# Table of mean nearest-neighbour distance and elastic constant C12 for crystals of four elements

The table lists the mean nearest-neighbour distance and elastic constant C12 of 12 crystals of four elements, calculated with MACE-MPA-0 in MACE.

```
crystal      structure  mean nearest-neighbour distance (Å)  C12 (GPa)
HfTi4Cr2N7         R3m                                 2.11      143.3
ZrAlSiC         P4/mmm                                 2.41      141.8
BaTiSO2         P4/mmm                                 2.30      131.5
HfTa3Al2C2        P3m1                                 2.36      127.3
GaIn2BiO6           R3                                 2.10      127.0
Ca2SiGeO6        Fm-3m                                 1.97      115.7
Sc2Hf3C4O          R3m                                 2.26      113.7
SrCaRh3O8          R3m                                 2.07      103.7
CsGaRe2O6       P4/mmm                                 2.02       97.7
CaAl2PbO6       P4/mmm                                 2.06       93.8
Li2Fe2AsP         P4mm                                 2.39       56.2
Al8Sb3As3P2       P3m1                                 2.49       50.8
```

In this set, Ca2SiGeO6 has the smallest mean nearest-neighbour distance, 1.97 Å, and Al8Sb3As3P2 the largest, 2.49 Å. A plot of the elastic constant C12 against the mean nearest-neighbour distance would show no clear trend for this set. Although the mean nearest-neighbour distance of ZrAlSiC (2.41 Å) is close to that of Li2Fe2AsP (2.39 Å), their elastic constant C12 differs clearly: 141.8 GPa against 56.2 GPa.

Calculations of this kind cannot tell whether each of these crystals can be prepared, and some of them exist only on paper.